The table below lists the electron affinity and minimum direct gap of 8 films with (110) faces, all calculated with PBE+D4 in CP2K. Structural relaxation was done beforehand, with PBEsol.

| crystal | crystal structure | film | electron affinity (eV) | minimum direct gap (eV) |
|---|---|---|---|---|
| NaCl(110) | rock salt | 4.0 Å | 2.09 | 4.5 |
| ZnCdTe2(110) | I-42d | 8.9 Å | 3.18 | 1.7 |
| InAs(110) | zinc blende | 4.3 Å | 3.55 | 1.6 |
| GaP(110) | zinc blende | 3.8 Å | 3.77 | 2.1 |
| GaB2As3(110) | Cmc2_1 | 10.7 Å | 3.82 | 1.5 |
| AlSb(110) | zinc blende | 8.7 Å | 4.23 | 1.3 |
| InP(110) | zinc blende | 6.2 Å | 4.69 | 1.1 |
| AlCuTe2(110) | I-42d | 6.4 Å | 4.90 | 0.3 |

As a rule, the electron affinity falls as the minimum direct gap rises in this table. Not every pair fits. With a minimum direct gap of 2.1 eV, GaP(110) is ahead of ZnCdTe2(110) at 1.7 eV, but its electron affinity of 3.77 eV is larger than the 3.18 eV of ZnCdTe2(110). NaCl(110) tops the list for minimum direct gap with 4.5 eV, while AlCuTe2(110) comes last with 0.3 eV.